## Calculated minimum direct gap and surface energy of films that contain selenium

This table contains the minimum direct gap and surface energy of 9 films that contain selenium. All values were obtained from calculations with PBEsol in SIESTA.

| crystal | crystal structure | film | minimum direct gap (eV) | surface energy (J/m²) |
|---|---|---|---|---|
| Pb6SeS5(10-10) | P-3m1 | 3.6 Å | 0.94 | 0.592 |
| Y2SeC(11-20) | R-3m | 7.4 Å | 0.89 | 1.492 |
| SnPbSeS(11-20) | R3m | 6.3 Å | 0.70 | 0.548 |
| Zn3Te2Se(100) | Imm2 | 6.3 Å | 2.17 | 0.441 |
| TeSe5(100) | C2 | 10.5 Å | 0.91 | 0.484 |
| ZnCdSeS(11-20) | P3m1 | 8.1 Å | 2.22 | 0.411 |
| Mg2ZnHgSe4(010) | Cm | 6.3 Å | 2.25 | 0.442 |
| GaInTl2Se4(110) | P2/m | 6.8 Å | 1.37 | 0.229 |
| ZnSe(110) | zinc blende | 10.1 Å | 2.00 | 0.504 |

The highest surface energy in the table belongs to Y2SeC(11-20), at 1.492 J/m², while the lowest is that of GaInTl2Se4(110), at 0.229 J/m². The surface energy and the minimum direct gap tend to move in opposite directions: crystals with a higher surface energy mostly show a smaller minimum direct gap. Compared with GaInTl2Se4(110), Mg2ZnHgSe4(010) has the higher surface energy (0.442 J/m² against 0.229 J/m²) and nevertheless the larger minimum direct gap (2.25 eV against 1.37 eV), contrary to the tendency.